### A table of band gap and mean nearest-neighbour distance for crystals of space group I4/mcm

The table below lists the band gap and mean nearest-neighbour distance of 10 crystals of space group I4/mcm, calculated with PBE in Quantum ESPRESSO 7.5. The mean atomic mass is not a calculated result. It follows directly from the formula.

\begin{tabular}{lrrr}
\hline
crystal & band gap (eV) & mean atomic mass (u) & mean nearest-neighbour distance (Å) \\
\hline
MgGeO3 & 2.2 & 28.99 & 1.9529 \\
KSn2Cl5 & 3.0 & 56.72 & 2.7730 \\
PdPbF4 & 0.9 & 64.94 & 2.1088 \\
Mo5Ge3 & 0.0 & 87.20 & 2.5700 \\
CsPbCl3 & 2.4 & 89.29 & 3.0354 \\
RbBa4Sb3O & 1.0 & 112.90 & 2.8917 \\
Ta2Si & 0.0 & 129.99 & 2.6080 \\
ZnPbTe2 & 0.0 & 131.94 & 2.9039 \\
In5Bi3 & 0.0 & 150.13 & 3.2852 \\
TlTe & 0.0 & 165.99 & 3.2866 \\
\hline
\end{tabular}

Where the mean nearest-neighbour distance is larger, the mean atomic mass is usually higher too. One pair that goes against it is KSn2Cl5 (mean nearest-neighbour distance 2.7730 Å, mean atomic mass 56.72 u) and Mo5Ge3 (mean nearest-neighbour distance 2.5700 Å, mean atomic mass 87.20 u). KSn2Cl5 has the larger mean nearest-neighbour distance, yet its mean atomic mass is lower. Among these crystals, MgGeO3 has the smallest mean nearest-neighbour distance (1.9529 Å) and TlTe the largest (3.2866 Å).